# Crystals that contain gallium and their formation energy, density, volume per atom and band gap

The table below lists the formation energy, density, volume per atom and band gap of 19 crystals that contain gallium, as calculated with LDA in GPAW 26.7.0.

```
crystal,formation energy (eV/atom),density (g/cm³),volume per atom (Å³),band gap (eV)
GaSb (I-4m2),0.00,7.165,22.188,0.00
ZnGaNiBi (P3m1),-0.08,9.464,17.667,0.00
GaPd (P2_13),-0.73,10.352,14.128,0.00
ScGaCdC2 (P-4m2),0.84,5.589,14.922,0.00
GaIn3Sb4 (P-43m),-0.10,5.895,31.734,0.00
GaInTe2 (P6_3mc),-0.28,5.902,30.929,0.00
Ga2SbAs (P-4m2),-0.20,5.596,24.935,0.00
Ga2Ge2S5 (P-3m1),-0.53,4.505,18.225,0.00
GaAs (rock salt),-0.06,6.562,18.301,0.00
Ga4SbAs2P (P-42m),-0.25,5.251,22.987,0.17
GaB2P3 (I-4m2),-0.23,3.661,13.931,0.29
GaB3As4 (P-43m),0.08,5.417,15.398,0.38
GaB2As2P (P3m1),-0.04,4.877,15.443,0.40
Ga2Te3 (Cc),-0.27,5.891,29.443,0.51
Ga4As3P (I-42m),-0.33,5.106,21.733,0.77
ScGaCu2S4 (I-42m),-0.97,4.084,18.806,1.02
AlGa2BP4 (P-42m),-0.31,3.549,17.614,1.03
Ga2S3 (Cc),-0.76,3.793,20.631,1.66
ScAlGa2N4 (P-42m),-1.19,4.732,11.730,2.68
```

In general, a larger band gap goes together with a lower density. Not every pair follows this pattern. For Ga2Te3 the band gap is 0.51 eV and for Ga2Ge2S5 it is 0.00 eV, so Ga2Te3 has the larger band gap, yet the density of Ga2Te3, 5.891 g/cm³, is higher than the 4.505 g/cm³ of Ga2Ge2S5. Separating the 3 crystals that contain sulfur from the others gives mean densities of 4.127 g/cm³ and 5.938 g/cm³, respectively.

Some of these crystals exist only on paper, and calculations of this kind do not show whether all of them can be made.